The density and formation energy of crystals that contain copper from calculation

For 11 crystals that contain copper, the density and formation energy were computed with VASP using LDA. The values are collected in the table below.

| crystal | density (g/cm³) | formation energy (eV/atom) |
|---|---|---|
| Sc3CuO (Pm-3m) | 4.673 | -1.47 |
| Mg3Cu5O8 (Pm) | 4.878 | -1.51 |
| Cu3Pd3Sb2 (Pmm2) | 10.605 | -0.21 |
| ScCuAsCl (R3m) | 4.270 | -0.75 |
| Cu2HgSnTe4 (I-4) | 6.917 | -0.11 |
| Al4CoCu (I422) | 4.711 | -0.33 |
| Cu3Sn (Pmmn) | 9.574 | -0.01 |
| ZrCu (CsCl type) | 7.868 | -0.11 |
| MgCuHg (Imma) | 9.353 | -0.11 |
| Ni2Cu3Au3 (P2/m) | 14.416 | 0.02 |
| CuPdSeO (R3m) | 7.995 | -0.31 |

Broadly speaking, formation energy and density move together: the crystals whose formation energy is higher mostly show a higher density. A comparison of ScCuAsCl with Mg3Cu5O8 runs the other way. With -0.75 eV/atom against -1.51 eV/atom, the formation energy of ScCuAsCl is higher, while its density, 4.270 g/cm³ against 4.878 g/cm³, is lower. A further exception is provided by Cu2HgSnTe4 and Cu3Pd3Sb2. Although Cu2HgSnTe4 has the higher formation energy (-0.11 eV/atom against -0.21 eV/atom), its density is lower than that of Cu3Pd3Sb2 (6.917 g/cm³ against 10.605 g/cm³). Of the crystals listed, Ni2Cu3Au3 has the highest density, at 14.416 g/cm³, and ScCuAsCl the lowest, at 4.270 g/cm³.